Point defects in crystals that contain zinc and their calculated change in volume per atom, substitution energy and maximum gap near the Fermi level

For 8 point defects in crystals that contain zinc, the change in volume per atom, substitution energy and maximum gap near the Fermi level given below were obtained from PBEsol calculations performed in VASP.

| crystal | crystal structure | defect | change in volume (%) | substitution energy (eV) | max. gap near the Fermi level (eV) |
|---|---|---|---|---|---|
| Li2ZnCdF6 | R3 | Pb-doped, cell of 40 atoms | 7.98 | 4.548 | 3.354 |
| RbZnF3 | cubic perovskite | Cd-doped, cell of 40 atoms | 3.01 | 0.659 | 3.440 |
| ZnGa4CdO8 | F-43m | Ge-doped, cell of 28 atoms | 1.40 | 1.661 | 1.689 |
| Zn2Cd4Se5S | P3m1 | Mg-doped, cell of 36 atoms | 0.85 | −1.223 | 0.676 |
| ZnAl2O4 | Cmcm | Cu-doped, cell of 42 atoms | 0.08 | 2.092 | 2.317 |
| CdZnS2 | P-4m2 | Ga-doped, cell of 32 atoms | −0.03 | 0.924 | 1.299 |
| Ca2ZnN2 | I4/mmm | Cu-doped, cell of 25 atoms | −1.00 | 0.689 | 0.570 |
| CaZnF4 | Cmmm | Al-doped, cell of 24 atoms | −2.74 | 2.917 | 4.304 |

Within the present data, the maximum gap near the Fermi level gives no clear indication of the change in volume per atom. The 4 crystals that contain cadmium have a mean change in volume per atom of 2.55 %, the others one of −0.16 %. Defect energies are for neutral defects, with atoms exchanged against the pure elements.